Table of change in volume per atom, distance to the site's neighbours and substitution energy for aluminium-doped crystals

Below are 11 aluminium-doped crystals, each with its change in volume per atom, distance to the site's neighbours and substitution energy as calculated with PBE in VASP 6.6.1.

| crystal | crystal structure | defect | change in volume (%) | mean distance to neighbours (Å) | substitution energy (eV) |
|---|---|---|---|---|---|
| GaIn3N4 | P3m1 | Al-doped, cell of 32 atoms | -0.557 | 1.996 | -1.587 |
| Sc2InN3 | P-3m1 | Al-doped, cell of 36 atoms | -1.980 | 2.159 | -2.386 |
| CoNi3Si8 | P4/mmm | Al-doped, cell of 48 atoms | 2.323 | 2.521 | 2.673 |
| SiC | I-4m2 | Al-doped, +0.5% biaxial strain in the (001) plane, cell of 32 atoms | 0.535 | 1.994 | 1.622 |
| Ti6Sn2B | P-62m | Al-doped, cell of 27 atoms | -1.250 | 2.811 | 0.453 |
| ZnSiN2 | R3m | Al-doped, −1.6% biaxial strain in the (0001) plane, cell of 28 atoms | 0.286 | 1.797 | -0.815 |
| ZnCdSeS | P3m1 | Al-doped, cell of 32 atoms | -0.507 | 2.400 | -0.051 |
| Pt2Ge | P-62m | Al-doped, cell of 27 atoms | -0.193 | 2.592 | -1.255 |
| Si7Ge3 | Imm2 | Al-doped, cell of 30 atoms | 0.444 | 2.442 | 0.643 |
| MgZnCd2Te4 | I-4 | Al-doped, cell of 32 atoms | -0.132 | 2.737 | 0.886 |
| CoNi2RuSi8 | P4/mmm | Al-doped, cell of 24 atoms | 3.414 | 2.570 | 1.954 |

Crystals with a higher substitution energy mostly have a larger change in volume per atom too. Al-doped Pt2Ge and Al-doped Ti6Sn2B are one counterexample. The substitution energy of Al-doped Ti6Sn2B (0.453 eV) is higher than that of Al-doped Pt2Ge (-1.255 eV), but the change in volume per atom of Al-doped Ti6Sn2B (-1.250 %) is smaller than that of Al-doped Pt2Ge (-0.193 %). The 3 crystals that contain nitrogen have a mean substitution energy of -1.596 eV. The others average 0.866 eV. The substitution energy ranges from -2.386 eV for Al-doped Sc2InN3 up to 2.673 eV for Al-doped CoNi3Si8. Neutral defects only, with atoms exchanged with the pure elements.